Using GFN1-xTB in tblite, we computed the change in volume per atom, density of states near the Fermi level and distance to the site's neighbours of 9 point defects in crystals that contain germanium. The table summarizes what came out.

```
crystal	crystal structure	defect	change in volume (%)	DOS within 0.4 eV of the Fermi level (states/eV per atom)	mean distance to neighbours (Å)
Ge7C	P-43m	O-doped, cell of 32 atoms	1.30	0.19	2.629
Ge	diamond	12.5% Al	2.44	0.37	2.519
Si3Ge2C	P3m1	8.33% Ga, +2.25% biaxial strain in the (0001) plane	0.88	0.16	2.514
Si5Ge2C	R3m	As-doped, cell of 32 atoms	-0.69	0.17	2.460
Si4Ge5Sn	R3m	B-doped, cell of 30 atoms	-2.70	0.14	2.238
Si4Ge3C	P-43m	Mg-doped, cell of 32 atoms	0.29	0.30	2.196
Si3Ge5C4	Pm	20% Ga	0.39	0.16	2.125
Si4GeSnC4	P3m1	B-doped, cell of 30 atoms	1.13	0.05	2.040
Si5Ge3SnC3	P3m1	6.67% Al	-0.21	0.13	2.034
```

Of the crystals listed, Ge with 12.5% Al has the highest density of states near the Fermi level (0.37 states/eV per atom) and B-doped Si4GeSnC4 has the lowest density of states near the Fermi level (0.05 states/eV per atom). Sorting by distance to the site's neighbours and by density of states near the Fermi level gives broadly similar orders, since crystals with a larger distance to the site's neighbours tend to have a higher density of states near the Fermi level. Si3Ge2C with 8.33% Ga and Mg-doped Si4Ge3C go against this tendency. The distance to the site's neighbours of Si3Ge2C with 8.33% Ga (2.514 Å) is larger than that of Mg-doped Si4Ge3C (2.196 Å), yet its density of states near the Fermi level (0.16 states/eV per atom) is lower than the density of states near the Fermi level of Mg-doped Si4Ge3C (0.30 states/eV per atom). With almost equal distance to the site's neighbours, 2.519 Å for Ge with 12.5% Al and 2.514 Å for Si3Ge2C with 8.33% Ga, the two crystals still differ clearly in density of states near the Fermi level, at 0.37 states/eV per atom and 0.16 states/eV per atom. Splitting the table by whether the crystals contain tin gives a mean density of states near the Fermi level of 0.11 states/eV per atom for those 3 crystals and 0.23 states/eV per atom for the rest.